# Table of effective hole mass, formation energy, volume per atom and effective electron mass for crystals that contain germanium

Below are the effective hole mass, formation energy, volume per atom and effective electron mass of 13 crystals that contain germanium. All values were calculated with r2SCAN using the unnamed plane-wave code.

| crystal | structure | hole mass (mₑ) | formation energy (eV/atom) | volume per atom (Å³) | electron mass (mₑ) |
|---|---|---|---|---|---|
| GeSn4Te5 | I4 | 0.115 | -0.208 | 31.66 | 0.19 |
| Ga4GeSb2Se | I-42m | 0.070 | -0.267 | 26.33 | 0.03 |
| GeP2H5CI3 | Amm2 | 0.838 | 0.061 | 25.81 | 0.41 |
| Si9Ge2Sn | Fmm2 | 0.241 | 0.153 | 22.77 | 0.20 |
| Si6Ge5Sn | P31m | 0.173 | 0.054 | 22.21 | 0.35 |
| Si9Ge2Sn | Cm | 0.198 | 0.051 | 21.61 | 0.27 |
| Si7Ge3 | R3m | 0.182 | 0.010 | 20.84 | 0.26 |
| ZnCdGeS4 | Imma | 1.106 | -0.526 | 20.30 | 0.18 |
| Si4GeC | P-1 | 0.284 | 0.103 | 16.79 | 0.27 |
| HfMnIrGe | F-43m | 0.282 | -0.397 | 14.62 | 0.38 |
| Al2GeO4F2 | Pnma | 2.120 | -3.041 | 10.13 | 0.45 |
| ZrHfSiGeO8 | I-4 | 1.522 | -3.087 | 10.10 | 2.35 |
| GeC2O6 | C2 | 2.012 | -1.194 | 8.92 | 0.76 |

Al2GeO4F2 comes out on top for effective hole mass with 2.120 mₑ, while Ga4GeSb2Se sits at the bottom with 0.070 mₑ. Where the effective hole mass is larger, the volume per atom is usually smaller.

A case that breaks the pattern is GeP2H5CI3 next to Si7Ge3. Its effective hole mass is larger, 0.838 mₑ compared with 0.182 mₑ, and still its volume per atom is larger, 25.81 Å³ compared with 20.84 Å³. The same happens with ZnCdGeS4 and HfMnIrGe. At 1.106 mₑ, ZnCdGeS4 has the larger effective hole mass (0.282 mₑ for HfMnIrGe), and still its volume per atom of 20.30 Å³ is larger than the 14.62 Å³ found for HfMnIrGe.